# Table of crystals that contain tantalum with mean nearest-neighbour distance and density of states near the Fermi level

The following table holds mean nearest-neighbour distance and density of states near the Fermi level of 7 crystals that contain tantalum, as computed with PBE in CP2K 2026.2.

```
crystal       structure  mean nearest-neighbour distance (Å)  DOS within 0.2 eV of the Fermi level (states/eV per atom)
TaW4               C2/m                               2.7453                                                      0.374
Ta5NbSb2          P-4m2                               2.7255                                                      0.396
TaSiGe               Cm                               2.7096                                                      0.275
TaSiGe             F222                               2.5965                                                      0.330
TaCo2       cubic Laves                               2.5119                                                      1.618
TaNb3As2N2           Cm                               2.3441                                                      0.213
TaSO             Pmn2_1                               2.0888                                                      0.438
```

TaCo2 has the highest density of states near the Fermi level in the table, at 1.618 states/eV per atom, and TaNb3As2N2 the lowest, at 0.213 states/eV per atom. The mean nearest-neighbour distance and the density of states near the Fermi level vary here without any clear connection.